# Point defects in crystals that contain strontium: distance to the site's neighbours, density of states near the Fermi level and change in volume per atom

The table below lists distance to the site's neighbours, density of states near the Fermi level and change in volume per atom for 11 point defects in crystals that contain strontium, all calculated with r2SCAN in the unnamed code.

```
crystal    crystal structure                                        defect  mean distance to neighbours (Å)  DOS within 0.4 eV of the Fermi level (states/eV per atom)  change in volume (%)
Sr2TiFeO6              Fm-3m                    Ca-doped, cell of 40 atoms                             2.71                                                       0.16                -0.592
Sr3LaSi8                 R32                    Ge-doped, cell of 24 atoms                             2.46                                                       0.33                 0.613
SrCa5                   C2/m                    La-doped, cell of 36 atoms                             3.93                                                       1.14                -0.980
SrHfP2                  R-3m                    Ba-doped, cell of 28 atoms                             3.08                                                       0.12                 1.306
SrCuO2                P4/mmm                                      12.5% Sb                             2.06                                                       0.17                 2.789
Sr2TiRuO6             P4/mmm                    La-doped, cell of 40 atoms                             2.72                                                       0.34                 0.404
SrNiAgAs2              I-4m2  10% P, +2% biaxial strain in the (001) plane                             2.39                                                       0.38                -0.872
SrCu2O3                 Cmmm                                       16.7% F                             2.11                                                       0.30                 2.219
SrCuP               P6_3/mmc                    Sn-doped, cell of 24 atoms                             2.55                                                       0.14                 3.767
SrAl2GaSi              P-3m1                    In-doped, cell of 40 atoms                             2.78                                                       0.29                 1.124
BaSrSi4                P-3m1                    Bi-doped, cell of 24 atoms                             2.75                                                       0.23                 3.577
```

In general, a higher density of states near the Fermi level goes with a smaller change in volume per atom in this table. Not every crystal follows the trend. For SrCu2O3 with 16.7% F the density of states near the Fermi level is 0.30 states/eV per atom, higher than the 0.16 states/eV per atom of Ca-doped Sr2TiFeO6, and still its change in volume per atom (2.219 %) is larger than that of Ca-doped Sr2TiFeO6 (-0.592 %).